Band gap and effective hole mass of crystals that contain barium

The table lists the band gap and effective hole mass of 8 crystals that contain barium, calculated with RPBE in VASP. Prior to these calculations, each structure was relaxed using PBEsol. Unlike the other columns, the mean atomic mass follows directly from the formula.

| crystal | structure | band gap (eV) | mean atomic mass (u) | hole mass (mₑ) |
|---|---|---|---|---|
| BaSrAs4O12 | P2/m | 3.5 | 40 | 2.47 |
| Ba10P5Br4Cl | R-3m | 1.3 | 94 | 1.84 |
| Ba3CaNb2O9 | P6_3/mmc | 3.3 | 52 | 2.67 |
| BaInAs | P3m1 | 0.5 | 109 | 0.25 |
| BaSrNb4O12 | P2/m | 3.7 | 44 | 1.23 |
| Ba3Nb2PbO9 | P6_3/mmc | 2.7 | 63 | 0.94 |
| BaSrP4O12 | P2/m | 5.5 | 30 | 2.87 |
| BaCa2As2 | Cmc2_1 | 0.7 | 73 | 0.40 |

Broadly, a higher mean atomic mass goes with a smaller band gap in this set. Despite a mean atomic mass of 94 u, higher than the 73 u of BaCa2As2, Ba10P5Br4Cl has a band gap of 1.3 eV, which is larger than the 0.7 eV of BaCa2As2. The 5 crystals that contain oxygen have a mean band gap of 3.7 eV, the others 0.8 eV. The largest band gap in the table belongs to BaSrP4O12 (5.5 eV), the smallest to BaInAs (0.5 eV).